The table lists the shear modulus, Debye temperature and mean nearest-neighbour distance of 6 crystals with the bcc structure. All values were calculated with LDA in Quantum ESPRESSO.

```
crystal  shear modulus (GPa)  elastic Debye temperature (K)  mean nearest-neighbour distance (Å)
Nb                      18.9                            190                                2.811
Ta                      71.7                            263                                2.816
Cr                     138.1                            626                                2.416
W                      160.4                            380                                2.712
Tl                       8.1                             90                                3.280
V                       25.6                            284                                2.535
```

In most cases, a higher Debye temperature goes with a smaller mean nearest-neighbour distance. Exceptions may occur. Against this tendency, the mean nearest-neighbour distance of Ta (2.816 Å) is larger than that of Nb (2.811 Å), although Ta has a higher Debye temperature (263 K against 190 K).